Calculated volume per atom and formation energy for crystals of three elements

The table below lists the volume per atom and formation energy of 9 crystals of three elements, which I calculated with PBEsol in VASP.

\begin{tabular}{lrr}
\hline
crystal & volume per atom (Å³) & formation energy (eV/atom) \\
\hline
RbVBr3 (P6\_3/mmc) & 29.46 & -1.32 \\
AgTcO4 (I4\_1/a) & 13.05 & -1.16 \\
TiMoC (P31m) & 12.29 & -0.56 \\
YBi3Se4 (Pm-3m) & 27.23 & -0.51 \\
PtPb3S4 (Cmmm) & 23.76 & -0.31 \\
Zn3CdP8 (C222) & 18.91 & -0.15 \\
Ru4Ge3Pb (R3) & 15.26 & -0.03 \\
Mg2CoAg (P4/mmm) & 15.41 & 0.02 \\
NiCu8Sb3 (I-4m2) & 13.97 & 0.06 \\
\hline
\end{tabular}

I could not see any clear link between the volume per atom and the formation energy in these results. The smallest volume per atom belonged to TiMoC (12.29 Å³) and the largest volume per atom to RbVBr3 (29.46 Å³).